The table below lists the distance to the site's neighbours, change in volume per atom and gap between filled and empty levels of 8 caesium-doped crystals that contain oxygen, calculated with r2SCAN in VASP.

| crystal | crystal structure | defect | mean distance to neighbours (Å) | change in volume (%) | gap between filled and empty levels (eV) |
|---|---|---|---|---|---|
| BaY2O4 | spinel | Cs-doped, cell of 56 atoms | 2.667 | 0.9 | 0.0 |
| K3TaO8 | I-42m | Cs-doped, cell of 24 atoms | 2.894 | 4.7 | 3.8 |
| Ba5Ta4O15 | P-3m1 | Cs-doped, cell of 24 atoms | 2.923 | 1.0 | 0.0 |
| BaWO4 | I4_1/a | Cs-doped, cell of 24 atoms | 2.951 | 4.2 | 0.0 |
| KReO4 | I4_1/a | Cs-doped, cell of 24 atoms | 2.995 | 7.2 | 4.4 |
| K2Ge2Pb2O7 | P-3 | Cs-doped, cell of 39 atoms | 3.084 | 2.1 | 3.5 |
| BaCu2O2 | I4_1/amd | Cs-doped, cell of 30 atoms | 3.086 | 2.5 | 0.0 |
| K3Nb3B2O12 | P31m | Cs-doped, cell of 40 atoms | 3.141 | 1.0 | 3.0 |

In this table, the gap between filled and empty levels and the distance to the site's neighbours show no clear relation to each other. Of all entries, Cs-doped BaY2O4 has the smallest distance to the site's neighbours at 2.667 Å, and Cs-doped K3Nb3B2O12 the largest at 3.141 Å.